This table covers 17 films with (11-20) faces. Their surface energy and ionisation energy come from PBE calculations run in VASP 6.6.1.

| crystal | crystal structure | film | surface energy (J/m²) | ionisation energy (eV) |
|---|---|---|---|---|
| CaGa2P2(11-20) | P6_3/mmc | 7.7 Å | 0.812 | 3.7 |
| ZnCd2Te3(11-20) | P3m1 | 9.2 Å | 0.184 | 5.3 |
| Ca2NCl(11-20) | P-3m1 | 3.6 Å | 0.555 | 2.7 |
| Ga2InBiAs2(11-20) | P3m1 | 6.4 Å | 0.318 | 4.7 |
| Al3Ga2Sb5(11-20) | R3m | 8.8 Å | 0.490 | 4.7 |
| Ga3InP4(11-20) | P3m1 | 5.9 Å | 0.611 | 5.6 |
| GaInSb2(11-20) | R3m | 4.5 Å | 0.303 | 4.8 |
| ScAlInN3(11-20) | P3m1 | 6.3 Å | 1.773 | 4.5 |
| Al2Ga2SbAs3(11-20) | R3m | 6.2 Å | 0.592 | 5.1 |
| YCuTeO(11-20) | P3m1 | 8.0 Å | -0.144 | 4.2 |
| AlGaAsN(11-20) | P3m1 | 7.1 Å | -0.048 | 4.9 |
| AlGa2N3(11-20) | P3m1 | 6.4 Å | 1.835 | 5.7 |
| KNaCl2(11-20) | R-3m | 4.3 Å | 0.204 | 6.2 |
| Cd4SeS3(11-20) | P3m1 | 10.6 Å | 0.283 | 5.9 |
| GeSn4C3(11-20) | P3m1 | 9.4 Å | 0.788 | 4.5 |
| Al2O3(11-20) | R-3c | 4.8 Å | 1.811 | 6.7 |
| MnCdS2(11-20) | R3m | 4.1 Å | 0.332 | 4.8 |

Sorting by the ionisation energy leaves the surface energy without a clear pattern.